# Calculated band gaps for crystals with the cubic perovskite structure

The values in this table were calculated, not taken from elsewhere: band gaps for 13 crystals with the cubic perovskite structure, from WC runs in GPAW. I used structures that had been relaxed beforehand with PBEsol. I took the mean atomic mass directly from the formula, as it did not come out of the calculations.

```json
[
  {"crystal": "LaVO3", "band gap (eV)": 0.00, "mean atomic mass (u)": 47.6},
  {"crystal": "SrCrO3", "band gap (eV)": 0.00, "mean atomic mass (u)": 37.5},
  {"crystal": "LuVO3", "band gap (eV)": 0.00, "mean atomic mass (u)": 54.8},
  {"crystal": "AgMoO3", "band gap (eV)": 0.00, "mean atomic mass (u)": 50.4},
  {"crystal": "SrVO3", "band gap (eV)": 0.00, "mean atomic mass (u)": 37.3},
  {"crystal": "SrMnO3", "band gap (eV)": 0.52, "mean atomic mass (u)": 38.1},
  {"crystal": "SnPbO3", "band gap (eV)": 1.06, "mean atomic mass (u)": 74.8},
  {"crystal": "CsPbBr3", "band gap (eV)": 1.36, "mean atomic mass (u)": 116.0},
  {"crystal": "PbTiO3", "band gap (eV)": 1.46, "mean atomic mass (u)": 60.6},
  {"crystal": "AlBiO3", "band gap (eV)": 1.50, "mean atomic mass (u)": 56.8},
  {"crystal": "PbZrO3", "band gap (eV)": 2.30, "mean atomic mass (u)": 69.3},
  {"crystal": "RbMnF3", "band gap (eV)": 2.51, "mean atomic mass (u)": 39.5},
  {"crystal": "RbMgF3", "band gap (eV)": 7.17, "mean atomic mass (u)": 33.4}
]
```

Averaged over the 10 crystals that contain oxygen, the band gap was 0.68 eV. For the others the mean was 3.68 eV. Across these crystals, knowing the band gap told little about the mean atomic mass.